## Table of distance to the site's neighbours and change in volume per atom for point defects in crystals that contain silicon

All values in the following table come from PET-MAD-S 1.6 calculations in UPET 0.3.1 and give the distance to the site's neighbours and change in volume per atom of 13 point defects in crystals that contain silicon.

| crystal | crystal structure | defect | mean distance to neighbours (Å) | change in volume (%) |
|---|---|---|---|---|
| SiO2 | Ibam | 2.08% Se | 2.2106 | 4.25 |
| SrSi2 | P4_332 | Sb-doped, cell of 24 atoms | 2.6793 | 3.42 |
| SiGe3 | Cm | Bi-doped, cell of 36 atoms | 2.6875 | 2.30 |
| Si4GeC3 | P-43m | 16.7% H | 2.1795 | 1.83 |
| HfTiSi2Ge2 | F222 | 8.33% Sn | 2.8801 | 1.82 |
| Si2GeC | Cm | 16.7% Ga | 2.0180 | 1.55 |
| HfSiC2 | Cmc2_1 | Sb-doped, +1.5% biaxial strain in the (10-10) plane, cell of 32 atoms | 2.1677 | 1.46 |
| Si3Ge5 | P3m1 | 16.7% Ga | 2.4506 | 0.98 |
| Ti2SiGe | Cmmm | 12.5% Nb | 2.8485 | 0.83 |
| SiGeSn2 | R3m | 6.25% Sb | 2.6781 | 0.33 |
| Si5Sn2 | R3m | Sb-doped, cell of 42 atoms | 2.5853 | 0.02 |
| Si | diamond | P-doped, cell of 32 atoms | 2.3403 | −0.72 |
| Si4SnC5 | P3m1 | 6.67% N | 1.9431 | −0.87 |

We could not find any clear connection between the distance to the site's neighbours and the change in volume per atom in these crystals. Taken as a group, the 4 crystals that contain carbon have a mean distance to the site's neighbours of 2.0771 Å, the others one of 2.5956 Å.